The calculations cover 9 crystals of three elements. They were run with PBEsol in the unnamed code. The table collects the resulting density of states near the Fermi level and formation energy.

| crystal | structure | DOS within 0.2 eV of the Fermi level (states/eV per atom) | formation energy (eV/atom) |
|---|---|---|---|
| SrHgCl3 | R3c | 0.360 | −1.559 |
| Sc3Sb2S | P-3m1 | 0.349 | −1.290 |
| TiIrSi | P-62m | 0.676 | −1.011 |
| BaMgGe | P4/nmm | 0.110 | −0.582 |
| Zr2SiC | Pmc2_1 | 0.246 | −0.541 |
| NiPdGe2 | Pmn2_1 | 0.273 | −0.401 |
| ZnPd5Se | P4/mmm | 0.249 | −0.330 |
| InAuPd2 | P-3m1 | 0.443 | −0.206 |
| Mo2GeC | P-6m2 | 0.411 | −0.068 |

The density of states near the Fermi level is highest for TiIrSi (0.676 states/eV per atom). It is lowest for BaMgGe (0.110 states/eV per atom). There is no clear tendency linking the formation energy to the density of states near the Fermi level here.